What follows is a table of minimum optical phonon frequency, formation energy and density for 11 crystals that contain palladium, computed with LDA in GPAW.

| crystal | structure | min. optical phonon at Γ (cm⁻¹) | formation energy (eV/atom) | density (g/cm³) |
|---|---|---|---|---|
| VPd | P4/mmm | 173.29 | -0.23 | 9.8 |
| PdPtSe2S2 | P2_1/c | 10.98 | -0.34 | 7.3 |
| HfPdSn | half-Heusler | 157.26 | -0.80 | 11.1 |
| ScInPd2 | Heusler | 99.98 | -0.88 | 9.4 |
| TiPdGe | half-Heusler | 212.81 | -0.69 | 7.6 |
| BaPd2P2 | I4/mmm | 57.67 | -0.82 | 7.6 |
| Hg2Pd | P4/mmm | 48.58 | -0.21 | 13.4 |
| HfPdGe | half-Heusler | 176.42 | -0.80 | 10.9 |
| AuHgPd2 | Heusler | 117.77 | -0.20 | 15.8 |
| In2Pd | antifluorite | 135.14 | -0.45 | 9.0 |
| HgPd2Sb | Heusler | 100.00 | -0.26 | 12.9 |

For PdPtSe2S2 the minimum optical phonon frequency is 10.98 cm⁻¹, the lowest in the set, whereas TiPdGe reaches 212.81 cm⁻¹, the highest. No clear trend links formation energy to minimum optical phonon frequency in this set.